Below are PBEsol values of bulk modulus, volume per atom, transverse speed of sound and formation energy for 15 crystals of space group P3m1 that contain nitrogen, all calculated with the unnamed code.

<table>
<tr><th>crystal</th><th>bulk modulus (GPa)</th><th>volume per atom (Å³)</th><th>transverse speed of sound (km/s)</th><th>formation energy (eV/atom)</th></tr>
<tr><td>MgGeAsN</td><td>70.94</td><td>17.89</td><td>2.811</td><td>-0.3563</td></tr>
<tr><td>Ga3AsPN</td><td>90.72</td><td>17.88</td><td>2.950</td><td>-0.1723</td></tr>
<tr><td>GaIn3N4</td><td>143.51</td><td>14.45</td><td>2.971</td><td>-0.0893</td></tr>
<tr><td>HfWN</td><td>262.63</td><td>13.39</td><td>2.979</td><td>-0.7791</td></tr>
<tr><td>AlIn5N6</td><td>143.22</td><td>14.63</td><td>2.988</td><td>-0.1805</td></tr>
<tr><td>HfMnN2</td><td>266.39</td><td>10.71</td><td>3.040</td><td>-1.0226</td></tr>
<tr><td>YGaInN3</td><td>182.08</td><td>12.09</td><td>3.066</td><td>-0.5339</td></tr>
<tr><td>NbMoN</td><td>254.00</td><td>12.75</td><td>3.325</td><td>-0.5836</td></tr>
<tr><td>AlWN2</td><td>253.22</td><td>11.01</td><td>3.385</td><td>-0.6957</td></tr>
<tr><td>Ti3AlN4</td><td>203.49</td><td>11.54</td><td>3.791</td><td>-1.3989</td></tr>
<tr><td>Al2Ga4P3N3</td><td>116.54</td><td>15.14</td><td>3.812</td><td>-0.4585</td></tr>
<tr><td>YSc3Al4In4N12</td><td>205.62</td><td>10.96</td><td>4.388</td><td>-0.9328</td></tr>
<tr><td>Al2PN</td><td>116.82</td><td>14.94</td><td>4.513</td><td>-0.6901</td></tr>
<tr><td>TiNbMo2N4</td><td>340.00</td><td>9.92</td><td>5.150</td><td>-1.0125</td></tr>
<tr><td>TiV2MoN4</td><td>341.49</td><td>9.01</td><td>5.807</td><td>-1.1994</td></tr>
</table>

Crystals with a higher formation energy tend to have a lower transverse speed of sound. Exceptions exist. One is Al2Ga4P3N3, whose formation energy of -0.4585 eV/atom is higher than the -0.7791 eV/atom of HfWN, while its transverse speed of sound of 3.812 km/s is higher than the 2.979 km/s of HfWN.

The same kind of exception is seen for Al2PN relative to HfMnN2. The formation energy of Al2PN is higher at -0.6901 eV/atom versus -1.0226 eV/atom, yet its transverse speed of sound of 4.513 km/s is higher than the 3.040 km/s found for HfMnN2. For HfMnN2 and TiNbMo2N4, the formation energy is almost the same, -1.0226 eV/atom and -1.0125 eV/atom, whereas the transverse speed of sound is clearly different, 3.040 km/s and 5.150 km/s. Of all entries, TiV2MoN4 has the highest transverse speed of sound, at 5.807 km/s, and MgGeAsN the lowest transverse speed of sound, at 2.811 km/s. A mean transverse speed of sound of 4.916 km/s holds for the 3 crystals that contain titanium, compared with 3.352 km/s for the remaining ones.